**Crystals that contain silver: mean nearest-neighbour distance and effective hole mass**

The table below lists mean nearest-neighbour distance and effective hole mass for 6 crystals that contain silver, calculated with WC in GPAW.

| crystal | structure | mean nearest-neighbour distance (Å) | hole mass (mₑ) |
|---|---|---|---|
| SrAg2Te2 | P-3m1 | 2.913 | 0.2 |
| Ag3P | ReO3 type | 2.364 | 0.6 |
| LuAgS2 | R-3m | 2.692 | 0.3 |
| SrAg2Se2 | P-3m1 | 2.781 | 0.2 |
| SrAg2S2 | P-3m1 | 2.677 | 0.3 |
| ScAgS2 | P3m1 | 2.480 | 0.4 |

The 3 crystals that contain strontium have a mean effective hole mass of 0.2 mₑ. The others have a mean of 0.4 mₑ. The data indicate that a smaller mean nearest-neighbour distance is usually found alongside a larger effective hole mass.